**Calculated longitudinal speed of sound, Poisson's ratio and Debye temperature of crystals that contain aluminium**

Below, the longitudinal speed of sound, Poisson's ratio and Debye temperature are listed for 9 crystals that contain aluminium. These values were obtained from calculations with SevenNet-0 in SevenNet. Unlike the other columns, the mean atomic mass follows from the formula and not from the calculations.

```
crystal      structure  mean atomic mass (u)  longitudinal speed of sound (km/s)  Poisson's ratio  elastic Debye temperature (K)
AlIn3Au2Sb6       C222                   125                                3.03             0.42                            120
AlInSbAs          P3m1                    85                                3.89             0.34                            206
AlIn3Sb2P2          Cm                    85                                3.78             0.34                            201
AlIn3O6            R32                    47                                6.15             0.33                            450
Al5Ni3Cu2         C2/m                    44                                5.64             0.36                            370
AlInO3             R3c                    38                                6.72             0.28                            558
AlB2BiO6            C2                    35                                3.43             0.25                            266
ScAlGaInO6          Cm                    35                                6.74             0.32                            506
Sc2Al2SiO8        C2/m                    23                                8.18             0.32                            648
```

The Poisson's ratio is highest for AlIn3Au2Sb6 (0.42) and lowest for AlB2BiO6 (0.25). The mean atomic mass and the Poisson's ratio broadly rise together: the crystals with a higher mean atomic mass mostly have a higher Poisson's ratio. An exception is seen with AlInSbAs and Al5Ni3Cu2: AlInSbAs has the higher mean atomic mass (85 u against 44 u), yet its Poisson's ratio (0.34) is lower than that of Al5Ni3Cu2 (0.36). The mean Poisson's ratio is 0.30 among the 5 crystals that contain oxygen and 0.36 among the others.